**Crystals that contain bismuth: band gaps**

For 18 crystals that contain bismuth we have calculated the band gaps with HSEsol, using the unnamed code, and the results are collected in the following table. The geometry of each crystal comes from an earlier relaxation with PBEsol, which is a different method from the one used here. One column stands apart: the mean atomic mass is fixed by the formula and is not a result of the calculations.

<table>
<tr><th>crystal</th><th>mean atomic mass (u)</th><th>band gap (eV)</th></tr>
<tr><td>KBiF4 (Cmmm)</td><td>54</td><td>4.468</td></tr>
<tr><td>AlBiO3 (R3c)</td><td>57</td><td>3.935</td></tr>
<tr><td>SrBiSbO6 (P312)</td><td>57</td><td>3.204</td></tr>
<tr><td>TaBiO4 (Cmmm)</td><td>76</td><td>2.800</td></tr>
<tr><td>SrBi2O6 (P-31m)</td><td>67</td><td>2.682</td></tr>
<tr><td>NbBiO4 (Cmmm)</td><td>61</td><td>2.336</td></tr>
<tr><td>InBiF4 (Cmmm)</td><td>67</td><td>2.026</td></tr>
<tr><td>NbBiO4 (P-4m2)</td><td>61</td><td>1.526</td></tr>
<tr><td>VBiSe4 (P2_1/m)</td><td>96</td><td>1.413</td></tr>
<tr><td>GaCu2BiSe4 (I-4)</td><td>90</td><td>1.257</td></tr>
<tr><td>Ba3Bi2O6 (I4/mmm)</td><td>84</td><td>0.947</td></tr>
<tr><td>BiSbO4 (P-4m2)</td><td>66</td><td>0.000</td></tr>
<tr><td>La2ScBiO6 (P4/mmm)</td><td>63</td><td>0.000</td></tr>
<tr><td>AlGa3Bi4 (R3m)</td><td>134</td><td>0.000</td></tr>
<tr><td>In3BBiAs3 (Amm2)</td><td>99</td><td>0.000</td></tr>
<tr><td>HoBi (rock salt)</td><td>187</td><td>0.000</td></tr>
<tr><td>InBi2N3 (P-3m1)</td><td>96</td><td>0.000</td></tr>
<tr><td>LaBi (rock salt)</td><td>174</td><td>0.000</td></tr>
</table>

On the whole, the mean atomic mass is lower where the band gap is larger. This is a tendency, not a strict law. One departure from the rule is found in VBiSe4, whose band gap of 1.413 eV is larger than the 0.000 eV of BiSbO4, while its mean atomic mass of 96 u is higher than the 66 u of BiSbO4.